Minimum optical phonon frequency and density of states near the Fermi level of crystals of two elements

Below are calculated values of the minimum optical phonon frequency and density of states near the Fermi level for 15 crystals of two elements, obtained with r2SCAN in VASP 6.6.1.

\begin{tabular}{lrrr}
\hline
crystal & structure & min. optical phonon at Γ (cm⁻¹) & DOS within 0.2 eV of the Fermi level (states/eV per atom) \\
\hline
VH2 & fluorite & 1153.1 & 0.45 \\
AcH2 & fluorite & 785.5 & 0.29 \\
MnNi & P4/mmm & 256.0 & 0.49 \\
V3Mo & Fm-3m & 230.5 & 1.40 \\
MgN2 & I4/mmm & 183.3 & 0.49 \\
NbRh3 & Cu3Au type & 149.4 & 0.53 \\
TaRh3 & Cu3Au type & 126.2 & 0.49 \\
YB6 & Pm-3m & 118.0 & 0.12 \\
ThPt3 & Cu3Au type & 91.7 & 0.52 \\
AgAu3 & Cu3Au type & 82.5 & 0.26 \\
InC & wurtzite & 78.6 & 0.64 \\
PdPt2 & P-3m1 & 67.0 & 1.82 \\
K3Ba & Fm-3m & 57.4 & 1.11 \\
Ge3Pb & P-4m2 & 44.6 & 0.08 \\
AlSe & I4/mcm & -135.9 & 0.06 \\
\hline
\end{tabular}

Of all the crystals listed, PdPt2 has the highest density of states near the Fermi level (1.82 states/eV per atom) and AlSe the lowest (0.06 states/eV per atom). The minimum optical phonon frequency does not follow the density of states near the Fermi level in any evident way here.

The table lists phonon frequencies, where a negative value marks an imaginary mode. Such a mode shows that the structure as given is not stable.